Below are the mean nearest-neighbour distance and surface energy for 15 films with (001) faces. I obtained every value from MACE-MPA-0+D3(BJ) calculations run in MACE 0.3.16.

| crystal | crystal structure | film | mean nearest-neighbour distance (Å) | surface energy (J/m²) |
|---|---|---|---|---|
| Ta2O5(001) | C2/c | 8.0 Å | 1.852 | 1.58 |
| ZrO2(001) | P2_1/c | 10.4 Å | 2.028 | 1.49 |
| InS(001) | Pnnm | 7.9 Å | 2.555 | 0.51 |
| Al4GeO8(001) | C2/m | 15.1 Å | 1.794 | 1.64 |
| AgCl(001) | rock salt | 11.2 Å | 2.760 | 0.36 |
| MgS(001) | rock salt | 7.8 Å | 2.526 | 0.72 |
| Sc3Al2N5(001) | Immm | 7.6 Å | 2.052 | 3.16 |
| SiO2(001) | rutile | 4.0 Å | 1.667 | 3.15 |
| GeO2(001) | P4_12_12 | 14.4 Å | 1.743 | 1.50 |
| TaInO4(001) | P2/c | 10.3 Å | 1.956 | 1.53 |
| CdBiS2Cl(001) | Pnma | 12.5 Å | 2.595 | 0.58 |
| K2MnF4(001) | I4/mmm | 6.6 Å | 2.328 | 0.26 |
| CaMgO4(001) | P2_1/c | 5.2 Å | 1.737 | 0.92 |
| AgP2(001) | P2_1/c | 14.2 Å | 2.264 | 1.20 |
| InSe(001) | Pnnm | 6.2 Å | 2.593 | 0.65 |

Broadly, a crystal with a higher surface energy has a smaller mean nearest-neighbour distance in these results. The trend does not hold for Sc3Al2N5(001) and CaMgO4(001). Although the surface energy of Sc3Al2N5(001) is higher (3.16 J/m² compared with 0.92 J/m²), its mean nearest-neighbour distance of 2.052 Å is larger than the 1.737 Å of CaMgO4(001). I see a further case with CdBiS2Cl(001) and K2MnF4(001): CdBiS2Cl(001) has the higher surface energy (0.58 J/m², compared with 0.26 J/m² for K2MnF4(001)), but its mean nearest-neighbour distance is larger, at 2.595 Å against 2.328 Å. The mean nearest-neighbour distance ranges from 1.667 Å for SiO2(001) to 2.760 Å for AgCl(001).